## The formation energy and transverse speed of sound of crystals that contain aluminium

The table below gives the formation energy and transverse speed of sound of 12 crystals that contain aluminium, calculated with MACE-MPA-0 in MACE.

| crystal | structure | formation energy (eV/atom) | transverse speed of sound (km/s) |
|---|---|---|---|
| Al5SbP4 | I-4 | −0.51 | 3.845 |
| Al6Sb5As | P-62m | −0.01 | 1.861 |
| Sc2TiAlO6 | R32 | −3.16 | 3.491 |
| AlW2 | Fmmm | 0.02 | 2.425 |
| TaAlO4 | I4_1/amd | −3.00 | 3.216 |
| CaMgAl4O8 | F-43m | −3.08 | 4.298 |
| Hf3Ta2Al3 | P6_3/mcm | −0.32 | 2.293 |
| Al2Ga2SbAs3 | Pm | −0.35 | 2.593 |
| YAl2GaO6 | Cm | −2.91 | 2.709 |
| AlInCO | P6_3mc | −0.64 | 3.496 |
| LaAl2SbO6 | P4/mmm | −2.72 | 4.155 |
| AlIr2Si2 | P-3m1 | −0.63 | 2.657 |

The transverse speeds of sound and formation energies broadly run in opposite directions: crystals with a higher transverse speed of sound mostly show a lower formation energy. Compare Al5SbP4 with YAl2GaO6: the transverse speed of sound is 3.845 km/s for Al5SbP4 and 2.709 km/s for YAl2GaO6, so higher for Al5SbP4, whereas the formation energy of Al5SbP4, −0.51 eV/atom, is higher than that of YAl2GaO6, −2.91 eV/atom. LaAl2SbO6 and Sc2TiAlO6 likewise break the trend. The transverse speed of sound of LaAl2SbO6 is higher, at 4.155 km/s compared with 3.491 km/s, whereas its formation energy is higher: −2.72 eV/atom against −3.16 eV/atom for Sc2TiAlO6. A nearly identical transverse speed of sound need not mean a similar formation energy, as Sc2TiAlO6 (3.491 km/s, −3.16 eV/atom) and AlInCO (3.496 km/s, −0.64 eV/atom) show. At 0.02 eV/atom, the formation energy of AlW2 is the highest in the table. The formation energy of Sc2TiAlO6, at −3.16 eV/atom, is the lowest.

These results say nothing about whether each crystal can be synthesised, and some of the structures exist only in theory.